## Formation energy and volume per atom of crystals of space group Pmmm that contain silicon

The table lists formation energy and volume per atom for 10 crystals of space group Pmmm that contain silicon, calculated with PBEsol in VASP 6.6.1.

| crystal | formation energy (eV/atom) | volume per atom (Å³) |
|---|---|---|
| Zr2SiGeTe8 | −0.23 | 30.47 |
| RbLaSi4 | −0.24 | 25.94 |
| KLaSi4 | −0.24 | 24.46 |
| NaLaSi4 | −0.26 | 20.71 |
| CoPt3Si8 | −0.54 | 14.98 |
| NiIr3Si8 | −0.55 | 14.68 |
| Ti4Si3Ge | −0.59 | 14.50 |
| CoNiPd2Si8 | −0.41 | 14.16 |
| Ti3VSi4 | −0.55 | 13.76 |
| ZrCo7Si8 | −0.49 | 11.43 |

Of all entries, Zr2SiGeTe8 reaches the largest volume per atom, 30.47 Å³, while ZrCo7Si8 has the smallest volume per atom, 11.43 Å³. Crystals with a larger volume per atom tend to have a higher formation energy. Not every pair fits. Although the volume per atom of Ti4Si3Ge is larger than that of ZrCo7Si8 (14.50 Å³, 11.43 Å³), its formation energy, −0.59 eV/atom, is lower than the −0.49 eV/atom of ZrCo7Si8.